Crystals that contain oxygen compared by Debye temperature and mean nearest-neighbour distance

None of the numbers in this table were measured. They are the Debye temperature and mean nearest-neighbour distance of 8 crystals that contain oxygen, computed with PBE in CP2K.

| crystal | structure | elastic Debye temperature (K) | mean nearest-neighbour distance (Å) |
|---|---|---|---|
| CaWO4 | I4_1/amd | 299.8 | 1.8842 |
| SiO2 | P3_121 | 407.2 | 1.6295 |
| MoO3 | ReO3 type | 699.3 | 1.9154 |
| SnSiO4 | Cmmm | 627.4 | 1.8569 |
| Mg2ZrGeO6 | R3 | 596.9 | 1.9914 |
| BaSrHf2O6 | Fm-3m | 493.6 | 2.2535 |
| Li3AuO | Pm-3m | 327.3 | 2.1473 |
| BaVO3 | cubic perovskite | 574.9 | 2.1561 |

Knowing the Debye temperature of a crystal here tells us little about its mean nearest-neighbour distance. The largest mean nearest-neighbour distance belongs to BaSrHf2O6 (2.2535 Å), while SiO2 has the smallest (1.6295 Å).